## Ionisation energy and band gap of films that contain magnesium

All values in this table were calculated with LAK, using VASP 6.6.1. It covers the ionisation energy and band gap of 12 films that contain magnesium. The structures were not relaxed in these runs. They had been relaxed earlier with r2SCAN.

| crystal | crystal structure | film | ionisation energy (eV) | band gap (eV) |
|---|---|---|---|---|
| KMgBi(100) | P4/nmm | 12.2 Å | 3.536 | 0.500 |
| Mg2Ge(311) | antifluorite | 17.3 Å | 3.825 | 0.180 |
| MgBe2As2(11-20) | P-3m1 | 15.1 Å | 4.568 | 1.056 |
| Mg5ZnO6(010) | Cmmm | 6.3 Å | 4.640 | 2.802 |
| MgHg2Te3(100) | I-4m2 | 9.2 Å | 5.313 | 1.276 |
| MgCdS2(11-20) | R-3m | 15.2 Å | 5.430 | 1.477 |
| MgHf2O5(001) | Cmcm | 10.4 Å | 5.733 | 3.947 |
| MgCd2Te2Se(010) | Cm | 4.5 Å | 5.936 | 2.676 |
| MgHg2S3(11-20) | P3m1 | 6.2 Å | 6.055 | 1.867 |
| MgGeO3(001) | Pnma | 5.0 Å | 6.519 | 2.898 |
| MgBi2O6(100) | P4_2/mnm | 4.9 Å | 8.184 | 1.144 |
| MgF2(101) | rutile | 10.3 Å | 8.884 | 6.838 |

As a rule, where the ionisation energy was higher, the band gap was larger too. MgBi2O6(100) and Mg5ZnO6(010) went against this trend. MgBi2O6(100) had the higher ionisation energy of the two (8.184 eV against 4.640 eV), yet its band gap was smaller: 1.144 eV against 2.802 eV. The ionisation energy was highest for MgF2(101) (8.884 eV) and lowest for KMgBi(100) (3.536 eV).